Calculated band gap and effective electron mass of crystals of three elements

Below are 8 crystals of three elements. The band gap and effective electron mass in the table come from vdW-DF-cx calculations run in VASP 6.6.1. Before these calculations, the structures had been relaxed with PBE.

| crystal | structure | band gap (eV) | electron mass (mₑ) |
|---|---|---|---|
| ZrHfO4 | Pban | 4.296 | 0.85 |
| Zr3HfO8 | Amm2 | 4.124 | 0.83 |
| ScGaO3 | R32 | 3.692 | 0.43 |
| HfSiC2 | P6_3mc | 1.017 | 0.34 |
| Mg2Zn3O5 | R3m | 1.313 | 0.22 |
| Zn4BeS5 | I-4m2 | 2.349 | 0.21 |
| Zn4BeTe5 | I-4m2 | 1.349 | 0.10 |
| Zn3Te2Se | Cmc2_1 | 0.879 | 0.08 |

There is a tendency for the band gap to be larger where the effective electron mass is larger. An exception to this is HfSiC2 compared with Zn4BeS5. Its effective electron mass is larger (0.34 mₑ against 0.21 mₑ), and still its band gap (1.017 eV) is smaller than that of Zn4BeS5 (2.349 eV). Split the table into the 4 crystals that contain oxygen and the others: the mean band gap is 3.356 eV for the first group and 1.399 eV for the second.